### The density of states near the Fermi level and work function of films with (10-10) faces

What follows is a table of 12 films with (10-10) faces. For each, the density of states near the Fermi level and work function come from calculations with WC, carried out in SIESTA. The crystal structures used here had been relaxed beforehand with a different method, PBE.

```
crystal         crystal structure    film  DOS within 0.2 eV of the Fermi level (states/eV per atom)  work function (eV)
PdTe2(10-10)            CdI2 type  17.7 Å                                                      0.459                 4.7
Ni2Ge3(10-10)               P-3m1   3.5 Å                                                      0.842                 4.6
MnNiTe2(10-10)              P-3m1   3.5 Å                                                      0.692                 4.5
ZnCo(10-10)             NiAs type   4.5 Å                                                      0.981                 4.5
PtSb(10-10)             NiAs type  14.6 Å                                                      0.560                 4.5
VWN2(10-10)                 P-3m1   7.3 Å                                                      0.654                 4.5
ZrHf2C3(10-10)              P-3m1  11.4 Å                                                      0.481                 3.5
Zr2HfN3(10-10)              P-3m1  11.2 Å                                                      0.362                 3.3
Mg2Zn(10-10)                P-62m  13.9 Å                                                      0.379                 3.0
Na2AgSn(10-10)           P6_3/mmc   8.4 Å                                                      0.728                 2.8
ZrN(10-10)              NiAs type  11.1 Å                                                      0.381                 2.6
YAlNi(10-10)                P-62m  12.1 Å                                                      0.863                 2.5
```

- Of all the crystals in the table, ZnCo(10-10) has the highest density of states near the Fermi level, at 0.981 states/eV per atom, and Zr2HfN3(10-10) has the lowest, at 0.362 states/eV per atom.
- The work function does not appear to follow the density of states near the Fermi level in any clear way for this set of crystals.
- The 3 crystals that contain zirconium have a mean density of states near the Fermi level of 0.408 states/eV per atom, while the rest average 0.684 states/eV per atom.